# Basal-plane thermal expansion coefficient at 300 K, basal-plane lattice thermal conductivity at 300 K and shear modulus of crystals of space group P-3m1

The table contains 7 crystals of space group P-3m1. For each crystal it shows the basal-plane thermal expansion coefficient at 300 K, basal-plane lattice thermal conductivity at 300 K and shear modulus, calculated with PBEsol in VASP 6.6.1.

```
crystal,basal-plane thermal expansion coefficient at 300 K (×10⁻⁶/K),basal-plane lattice thermal conductivity at 300 K (W/(m K)),shear modulus (GPa)
CaBe2As2,10.01,34.83,48.42
AlIn2N3,10.85,7.24,117.13
SrMg2Sb2,11.94,6.49,26.97
CaMg2Bi2,13.61,3.75,24.00
Cs2PtC2,34.67,1.14,15.95
Cs2PdC2,36.02,1.14,13.14
Rb2PdC2,36.37,1.67,14.94
```

The shear modulus is highest for AlIn2N3, at 117.13 GPa, and lowest for Cs2PdC2, at 13.14 GPa. The shear modulus and the basal-plane thermal expansion coefficient at 300 K tend to move in opposite directions: a higher shear modulus usually goes with a smaller basal-plane thermal expansion coefficient at 300 K. Compare AlIn2N3 and CaBe2As2. AlIn2N3 has the higher shear modulus, 117.13 GPa against 48.42 GPa. Its basal-plane thermal expansion coefficient at 300 K, however, is larger: 10.85 ×10⁻⁶/K against 10.01 ×10⁻⁶/K.